## Calculated mean nearest-neighbour distance and band gap of crystals of space group P3m1 that contain sulfur

The table lists the mean nearest-neighbour distance and band gap of 12 crystals of space group P3m1 that contain sulfur, calculated with PBE in VASP 6.6.1. Unlike the other columns, the mean atomic mass does not come from the calculations but from the formula. These calculations do not show whether all of these crystals can be made. Some exist only on paper.

| crystal | mean nearest-neighbour distance (Å) | band gap (eV) | mean atomic mass (u) |
|---|---|---|---|
| BePb2SeS2 | 2.50 | 0.6 | 94.42 |
| Zn5HgTeS5 | 2.41 | 0.0 | 67.95 |
| Cd2PbSeS2 | 2.65 | 1.2 | 95.85 |
| Cu3Se2S | 2.34 | 0.0 | 63.44 |
| Mg2TeS | 2.55 | 1.5 | 52.07 |
| Zn3TeSeS | 2.46 | 0.3 | 72.46 |
| CdHgSeS | 2.61 | 0.0 | 106.01 |
| Zn3Hg5SeS7 | 2.49 | 0.0 | 93.91 |
| Zn8TeSe3S4 | 2.41 | 0.2 | 63.49 |
| Cu4SeS3 | 2.27 | 0.0 | 53.67 |
| MgHg3Te2S2 | 2.65 | 0.0 | 118.17 |
| Be2Cd2TeS3 | 2.30 | 0.0 | 58.33 |

Across the table, mean atomic mass and mean nearest-neighbour distance largely rise together. Zn5HgTeS5 has a higher mean atomic mass than Mg2TeS, 67.95 u against 52.07 u, but a smaller mean nearest-neighbour distance, 2.41 Å against 2.55 Å. This runs against the trend.